Calculations with PBE in SIESTA supplied the minimum direct gaps for the 11 crystals that contain potassium listed here. Relaxation of the crystal structures preceded these calculations and was carried out with r2SCAN. The mean atomic mass in the table is not a result of the calculations. It follows directly from the chemical formula.

| crystal | structure | minimum direct gap (eV) | mean atomic mass (u) |
|---|---|---|---|
| K6ZnSe4 | P6_3mc | 1.8 | 56.0 |
| KSi2BO6 | P2_12_12_1 | 5.6 | 20.2 |
| KMnBi | P4/nmm | 0.7 | 101.0 |
| KZr2BiO6 | Fm-3m | 0.8 | 52.7 |
| KTi2BiO6 | Fm-3m | 1.6 | 44.0 |
| KNO3 | R3m | 2.9 | 20.2 |
| KLaHf2O6 | Fm-3m | 2.7 | 63.1 |
| KCa4AsO3 | P-6m2 | 1.7 | 35.8 |
| K5NaSe3 | P-62m | 1.2 | 50.6 |
| KHF2 | I4/mcm | 7.3 | 19.5 |
| K3TaNb2O9 | P4/mmm | 2.0 | 41.9 |

The largest minimum direct gap in the table belongs to KHF2 (7.3 eV), the smallest to KMnBi (0.7 eV). The table points to an inverse tendency: the mean atomic mass mostly declines as the minimum direct gap grows. The trend fails for KLaHf2O6 against KTi2BiO6: KLaHf2O6 leads in minimum direct gap (2.7 eV against 1.6 eV), but its mean atomic mass is higher (63.1 u against 44.0 u). The comparison of K6ZnSe4 with K5NaSe3 yields a further exception. Here K6ZnSe4 shows the larger minimum direct gap, 1.8 eV against 1.2 eV for K5NaSe3, and still its mean atomic mass is higher, namely 56.0 u rather than 50.6 u. Separating out the 3 crystals that contain bismuth gives an average minimum direct gap of 1.0 eV for this group and 3.1 eV for all others.